For 8 crystals with the cubic perovskite structure that contain fluorine, lattice parameter a, density and band gap were computed at the PBE+D3(BJ) level with VASP 6.6.1, as listed below. The mean atomic mass is derived from the composition alone, not from the calculations.

```
crystal   a (Å)  mean atomic mass (u)  density (g/cm³)  band gap (eV)
LiMgF3   3.8749                  17.6            2.518           5.96
NaMgF3   3.9098                  20.9            2.897           6.06
KMgF3    4.0084                  24.1            3.104           7.18
MgAgF3   3.9395                  37.8            5.138           2.06
RbZnF3   4.1589                  41.6            4.798           3.70
CsMgF3   4.2117                  42.8            4.761           6.87
RbCdF3   4.4705                  51.0            4.737           3.16
CsTlF3   4.7569                  78.9            6.083           0.00
```

The band gap and the density tend to move in opposite directions across the table. Compare KMgF3 with LiMgF3: band gap 7.18 eV and 5.96 eV, density 3.104 g/cm³ and 2.518 g/cm³. Here the larger band gap comes with the higher density. Of all entries, KMgF3 reaches the largest band gap (7.18 eV), while CsTlF3 has the smallest (0.00 eV). Going down the group gives a band gap that grows at each step: LiMgF3 5.96 eV, NaMgF3 6.06 eV, KMgF3 7.18 eV.